# Point defects in crystals that contain molybdenum compared by density of states near the Fermi level, change in volume per atom and distance to the site's neighbours

The table below lists the density of states near the Fermi level, change in volume per atom and distance to the site's neighbours of 18 point defects in crystals that contain molybdenum, as calculated with PBEsol in VASP 6.6.1.

```
crystal,crystal structure,defect,DOS within 0.4 eV of the Fermi level (states/eV per atom),change in volume (%),mean distance to neighbours (Å)
Mo4SiGe7,Pm,14.3% Al,0.3,0.059,2.61
Mo,bcc,3.12% W,0.6,0.100,2.72
NbMo2,P-3m1,25% Ta,0.6,0.126,2.76
WMoSb2P2,Cm,8.33% Te,0.3,0.171,2.71
WMo,CsCl type,6.25% Nb,0.5,0.355,2.74
Pt2MoSi3,Pmc2_1,"Al-doped, cell of 24 atoms",0.2,0.435,2.61
Nb2W2Mo,Cm,10% Zr,0.6,0.674,2.81
NbMo3N4,P-6m2,"Zr-doped, cell of 32 atoms",0.3,0.786,2.24
TaRuWMo,F-43m,"Au-doped, cell of 32 atoms",0.8,0.806,2.78
RuMo7N8,P-3m1,14.3% Nb,0.5,0.923,2.24
Al10WMo,P312,"Hg-doped, cell of 36 atoms",0.2,1.169,2.82
Ti2Mo2CN,I-4m2,"B-doped, cell of 30 atoms",0.7,1.189,2.14
W2Mo3N5,P-6m2,25% Hf,0.5,1.332,2.28
TaMo,Cmmm,25% Nb,0.9,1.743,2.79
AlMoB,Cmcm,"Pb-doped, cell of 30 atoms",0.3,2.652,2.55
MoN,P6_3/mmc,"P-doped, cell of 32 atoms",0.4,3.006,2.30
CrMo2N3,P-6m2,12.5% Sb,0.6,3.637,2.34
Ti3MoSi4,Pm,12.5% Sn,0.6,4.608,2.73
```

Of the crystals listed, Ti3MoSi4 with 12.5% Sn has the largest change in volume per atom, at 4.608 %, and Mo4SiGe7 with 14.3% Al the smallest change in volume per atom, at 0.059 %. No clear relation between the distance to the site's neighbours and the change in volume per atom is evident in this table. Mo with 3.12% W and Ti3MoSi4 with 12.5% Sn have nearly the same distance to the site's neighbours, 2.72 Å and 2.73 Å, yet clearly different values of change in volume per atom, 0.100 % and 4.608 %.